Lattice parameter a, elastic constant C12, shear modulus and elastic constant C11 computed for crystals of space group Pm-3m that contain carbon

Here are 7 crystals of space group Pm-3m that contain carbon. For each I give the lattice parameter a, elastic constant C12, shear modulus and elastic constant C11 as I calculated them at the PET-MAD-S 1.6 level with UPET.

```
crystal  a (Å)  C12 (GPa)  shear modulus (GPa)  C11 (GPa)
Ca3TeC   4.993       23.2                 41.7     111.95
Zr3TaC4  4.646       79.6                157.1     495.73
Zr4C3N   4.686       83.5                161.6     471.42
V4C      3.953      173.6                 16.7     247.74
Ti4C3N   4.316      117.2                182.0     530.94
Hf4C3N   4.612       74.5                177.1     517.38
Sc3GaC   4.456       35.4                 91.0     254.98
```

Where the elastic constant C11 is higher, the shear modulus is mostly higher as well. I'd point out Zr3TaC4 and Zr4C3N as a counterexample. Zr3TaC4 has an elastic constant C11 of 495.73 GPa and Zr4C3N one of 471.42 GPa, while their shear moduli are 157.1 GPa and 161.6 GPa, so the shear modulus of Zr3TaC4 is lower. The shear modulus ranges from 16.7 GPa for V4C up to 182.0 GPa for Ti4C3N.